Distance to the site's neighbours and change in volume per atom in point defects in crystals that contain barium, calculated values

Values of distance to the site's neighbours and change in volume per atom for 17 point defects in crystals that contain barium. They were calculated in SevenNet with SevenNet-0.

| crystal | crystal structure | defect | mean distance to neighbours (Å) | change in volume (%) |
|---|---|---|---|---|
| BaCd2SeC | P3m1 | I-doped, −1% biaxial strain in the (0001) plane, cell of 30 atoms | 3.253 | 1.767 |
| Ba2CaOsO6 | Fm-3m | Sr-doped, cell of 40 atoms | 2.959 | -0.714 |
| BaTiO3 | R3m | Ca-doped, cell of 45 atoms | 2.845 | -1.305 |
| BaSrHfTiO6 | F-43m | La-doped, cell of 40 atoms | 2.788 | -0.834 |
| Ba2YCu3O8 | P4/mmm | La-doped, cell of 28 atoms | 2.627 | -1.373 |
| BaSi2 | Pnma | Cu-doped, cell of 24 atoms | 2.531 | -1.506 |
| BaSrSi4 | P2/m | Ge-doped, cell of 24 atoms | 2.515 | 0.831 |
| Ba2HfRuO6 | P4/mmm | 8.33% F | 2.256 | 1.067 |
| BaZrO3 | Cmmm | 16.7% N, +0.8% biaxial strain in the (110) plane | 2.172 | 0.974 |
| Ba2LaTaCu2O8 | P4/mmm | F-doped, cell of 28 atoms | 2.122 | 2.755 |
| BaSrHf2O6 | Cmmm | 12.5% Fe | 2.068 | -0.746 |
| Ba3SrMo4O16 | P1 | F-doped, cell of 48 atoms | 2.059 | -0.227 |
| Ba2ScNbO6 | Fm-3m | Ti-doped, cell of 40 atoms | 2.047 | -1.350 |
| Ba2TiRuO6 | P4/mmm | Nb-doped, cell of 40 atoms | 2.023 | 1.274 |
| Ba2LaRuO6 | R-3 | 14.3% Ir | 1.990 | 0.002 |
| Ba2TiNbO6 | P4/mmm | N-doped, cell of 30 atoms | 1.911 | 0.797 |
| BaGeB2O6 | R-3 | N-doped, cell of 40 atoms | 1.419 | 0.576 |

The distance to the site's neighbours does not follow the change in volume per atom in any clear way in these data. For change in volume per atom, the top value is 2.755 %, for F-doped Ba2LaTaCu2O8. The bottom value is -1.506 %, for Cu-doped BaSi2.